The values of density of states near the Fermi level and formation energy shown here for 8 crystals that contain hafnium come from PBE calculations carried out in the unnamed code.

| crystal | DOS within 0.2 eV of the Fermi level (states/eV per atom) | formation energy (eV/atom) |
|---|---|---|
| SrHfH6 (R-3m) | 0.063 | -0.2325 |
| Sr2HfRuO6 (I4/m) | 0.284 | -2.5520 |
| Hf2SnC (P6_3/mmc) | 0.375 | -0.7854 |
| ZrHf2Nb2N5 (Imm2) | 0.404 | -1.3974 |
| HfVN2 (Pmmn) | 0.487 | -1.2556 |
| HfTi3Si4 (Pmmm) | 0.551 | -0.4925 |
| HfCoSi2 (Pmmm) | 0.580 | -0.3545 |
| HfTaCN (Pmm2) | 0.628 | -0.6994 |

The table shows no clear relationship between the density of states near the Fermi level and the formation energy. SrHfH6 has the highest formation energy in the table, at -0.2325 eV/atom, while Sr2HfRuO6 has the lowest formation energy, at -2.5520 eV/atom.